## Maximum atomic spin moments in a set of crystals of space group C2/m

We calculated the maximum atomic spin moments of 15 crystals of space group C2/m with PBEsol, using SIESTA, and the results are collected in the table. Before these calculations, the structures had been relaxed with a different method, PBE. Unlike the other columns, the mean atomic mass needs no calculation beyond the chemical formula.

```
crystal    max. spin moment of an atom (μB)  mean atomic mass (u)
Na2MnFeF6                             4.606                 27.08
Na2FeCoF6                             3.756                 27.47
FeNi5O6                               3.756                 37.11
Fe4Ni3Pt                              2.792                 74.32
CuCrO2                                2.733                 36.88
CrPtO2                                2.652                 69.77
Fe3Ni2                                2.641                 56.98
CrPdO2                                2.603                 47.60
MnRu3O8                               2.475                 40.51
Nb2VWO8                               1.764                 45.72
VO2                                   1.163                 27.65
La4NiPdO8                             0.926                 60.62
Ni3Pd2                                0.771                 77.78
Ni3Pt                                 0.708                 92.79
Ni5Pt                                 0.689                 81.42
```

- Of all the crystals listed, Na2MnFeF6 has the largest maximum atomic spin moment (4.606 μB) and Ni5Pt the smallest (0.689 μB).
- As a rule, though not a strict one, the crystals with a higher mean atomic mass are those with a smaller maximum atomic spin moment.
- One exception is Fe4Ni3Pt compared with VO2. Although the mean atomic mass of Fe4Ni3Pt is higher, at 74.32 u against 27.65 u, its maximum atomic spin moment of 2.792 μB is larger than the 1.163 μB of VO2.
- Grouping by whether they contain iron, we find a mean maximum atomic spin moment of 3.510 μB for the 5 that do and 1.648 μB for those that do not.
- With mean atomic masses of 27.47 u and 27.65 u, Na2FeCoF6 and VO2 are nearly level, whereas their maximum atomic spin moments of 3.756 μB and 1.163 μB are not.